Point defects in crystals that contain cobalt: density of states near the Fermi level and maximum atomic spin moment

The table covers 17 point defects in crystals that contain cobalt. Each row gives the density of states near the Fermi level and maximum atomic spin moment as calculated with r2SCAN in the unnamed plane-wave code.

| crystal | crystal structure | defect | DOS within 0.4 eV of the Fermi level (states/eV per atom) | max. spin moment of an atom (μB) |
|---|---|---|---|---|
| MnCo2Sn | Heusler | 12.5% Ga | 0.606 | 3.5 |
| CoCu2Ag | P3m1 | 25% Fe | 0.467 | 3.2 |
| FeCo2Ge | Heusler | 25% Ni | 0.439 | 3.1 |
| GaFeCo2 | Heusler | Sn-doped, cell of 32 atoms | 0.418 | 3.0 |
| Fe2CoGe | F-43m | Ru-doped, cell of 32 atoms | 0.620 | 2.9 |
| TiCoF6 | Fm-3m | F vacancy, cell of 31 atoms | 0.381 | 2.5 |
| NbAlCo2 | Heusler | Co-on-Nb antisite, cell of 32 atoms | 0.322 | 2.3 |
| CoPt | P4/mmm | Al-doped, cell of 32 atoms | 0.752 | 2.2 |
| Co3Rh | Cu3Au type | Cu-doped, cell of 32 atoms | 0.779 | 2.1 |
| Co2NiSi6 | P-3m1 | 25% Mn | 0.246 | 1.9 |
| Hf3NbCo8 | R3m | Co-on-Hf antisite (next to 12 Co, 3 Hf and 1 Nb), cell of 36 atoms | 0.943 | 1.7 |
| Nb2Co9W | R3m | Nb vacancy (site 2 of 2), cell of 35 atoms | 0.687 | 1.5 |
| TiCo | CsCl type | close pair of Fe dopants, cell of 32 atoms | 0.576 | 1.4 |
| TaCo3 | Cu3Au type | Ta vacancy, cell of 31 atoms | 0.617 | 1.4 |
| Al4CoNi3 | P4/mmm | Au-doped, cell of 64 atoms | 0.381 | 1.2 |
| TaAlCo2 | Heusler | Pb-doped, cell of 32 atoms | 0.184 | 1.2 |
| Sc5Co4Ni | P4/mmm | Ru-doped, cell of 40 atoms | 0.450 | 1.2 |

For this set, knowing the maximum atomic spin moment tells you little about the density of states near the Fermi level. The 3 crystals that contain iron have a mean maximum atomic spin moment of 3.0 μB, against 1.9 μB for the rest.